The minimum direct gaps of crystals that contain sodium

For this exercise, the minimum direct gaps of 9 crystals that contain sodium were calculated with PBE, using Quantum ESPRESSO, and collected in the table below. All crystal structures had been relaxed beforehand with PBEsol. The mean atomic mass in the table was not a result of the calculations but followed directly from the formula.

| crystal | structure | mean atomic mass (u) | minimum direct gap (eV) |
|---|---|---|---|
| NaCdP | P6_3mc | 55.46 | 0.2 |
| NaInTe2 | I4/mcm | 98.25 | 0.8 |
| Na3LiO2 | R-3m | 17.98 | 1.1 |
| NaSbTeSe | R3m | 87.83 | 1.3 |
| NaBiS2 | R-3m | 74.02 | 1.6 |
| Na2TiCl6 | Fm-3m | 34.06 | 2.0 |
| Na2TaNbO6 | P4/mmm | 41.58 | 2.1 |
| NaHO | R3m | 13.33 | 3.5 |
| Na3Li2F5 | R-3m | 17.78 | 7.0 |

The largest minimum direct gap in the table belonged to Na3Li2F5, at 7.0 eV, while NaCdP had the smallest minimum direct gap, at 0.2 eV. When the crystals were compared by minimum direct gap and by mean atomic mass, a larger minimum direct gap was mostly matched by a lower mean atomic mass. For NaSbTeSe compared with NaCdP, the tendency was reversed. The minimum direct gap was 1.3 eV against 0.2 eV, while the mean atomic mass was 87.83 u against 55.46 u, so NaSbTeSe had the larger minimum direct gap and still the higher mean atomic mass.